Using UPET 0.3.1, the density and lattice parameter a of the 14 crystals of space group P4_2/mnm that contain oxygen collected in this table were computed with PET-OMat-S. No calculation is involved in the mean atomic mass, which follows from the composition given by the formula.

| crystal | density (g/cm³) | a (Å) | mean atomic mass (u) |
|---|---|---|---|
| GeO2 | 5.93 | 4.4908 | 34.9 |
| MgTa2O6 | 7.58 | 4.7759 | 53.6 |
| BiO2 | 8.34 | 5.2053 | 80.3 |
| SnO2 | 6.61 | 4.8372 | 50.2 |
| SiO2 | 4.13 | 4.2374 | 20.0 |
| TaO2 | 9.87 | 4.9882 | 71.0 |
| Ta2MnO6 | 7.74 | 4.8410 | 57.0 |
| ZnBi2O6 | 7.88 | 4.9632 | 64.4 |
| ZrO2 | 5.21 | 4.9031 | 41.1 |
| CrO2 | 4.66 | 4.4750 | 28.0 |
| Rh2WO6 | 8.04 | 4.6729 | 54.0 |
| Ta2PtO6 | 9.63 | 4.9640 | 72.6 |
| BeO | 2.83 | 4.6604 | 12.5 |
| PbO2 | 8.92 | 5.0969 | 79.7 |

Crystals with a higher density tend to have a higher mean atomic mass as well. One deviation concerns TaO2 and BiO2, where the density is higher for TaO2 (9.87 g/cm³, compared with 8.34 g/cm³ for BiO2) but the mean atomic mass of TaO2 (71.0 u) is lower than that of BiO2 (80.3 u). For BiO2 the mean atomic mass is higher than for TaO2, yet the density is lower. This follows from the volumes per atom, 16.0 Å³ for BiO2 and 11.9 Å³ for TaO2: the extra room taken up by each atom of BiO2 outweighs its greater mass. Going down the group of the exchanged element, the density grows with every step (SiO2 4.13 g/cm³, GeO2 5.93 g/cm³, SnO2 6.61 g/cm³, PbO2 8.92 g/cm³).